# Crystals of space group P-31m: lattice parameter c and density

We calculated the lattice parameter c and density for 7 crystals of space group P-31m using TM in VASP 6.6.1, and the results are gathered in the table. Unlike the other columns, the mean atomic mass comes from the formula alone and needs no calculation.

| crystal | mean atomic mass (u) | c (Å) | density (g/cm³) |
|---|---|---|---|
| CaZn5Te6 | 94.4 | 6.731 | 6.5 |
| SrBi2S6 | 77.5 | 6.501 | 4.7 |
| W2Ge | 146.8 | 6.178 | 13.3 |
| SrNi2O6 | 33.4 | 5.526 | 4.5 |
| W2Si | 131.9 | 5.458 | 12.5 |
| SrPd2O6 | 44.1 | 5.403 | 5.3 |
| Ta2C | 124.6 | 4.905 | 15.1 |

There is a general tendency for a higher density to go with a higher mean atomic mass. Do not expect it to hold for every pair. A case that breaks the pattern is SrPd2O6. Its density of 5.3 g/cm³ is higher than the 4.7 g/cm³ of SrBi2S6, and yet its mean atomic mass, at 44.1 u, is lower than the 77.5 u of SrBi2S6. The volume per atom of SrBi2S6 is 27.57 Å³, that of SrPd2O6 only 13.88 Å³. This is why SrBi2S6 ends up less dense although its atoms are heavier, since density is mass per atom over volume per atom.